## Work function, maximum atomic spin moment and mean nearest-neighbour distance across sheets that contain iron

Computed with PBE (unnamed code): work function, maximum atomic spin moment and mean nearest-neighbour distance for 7 sheets that contain iron.

| crystal | work function (eV) | max. spin moment of an atom (μB) | mean nearest-neighbour distance (Å) |
|---|---|---|---|
| FeAsTe3 | 4.699 | 0.74 | 2.5615 |
| Cr2InFeBr4O4 | 5.660 | 3.65 | 2.2029 |
| InFe3Cl4O4 | 6.436 | 3.64 | 2.1343 |
| FeBr2 | 5.200 | 3.48 | 2.6228 |
| CdFeBr4 | 5.348 | 3.49 | 2.6766 |
| FeCl2 | 5.463 | 3.49 | 2.4707 |
| FeSbSe4 | 5.043 | 1.75 | 2.5015 |

- A larger maximum atomic spin moment usually goes with a larger work function.
- Cr2InFeBr4O4 and InFe3Cl4O4 go against this: Cr2InFeBr4O4 has the larger maximum atomic spin moment (3.65 μB vs 3.64 μB), yet its work function is smaller (5.660 eV vs 6.436 eV).
- Cr2InFeBr4O4 has the largest maximum atomic spin moment (3.65 μB), FeAsTe3 the smallest (0.74 μB).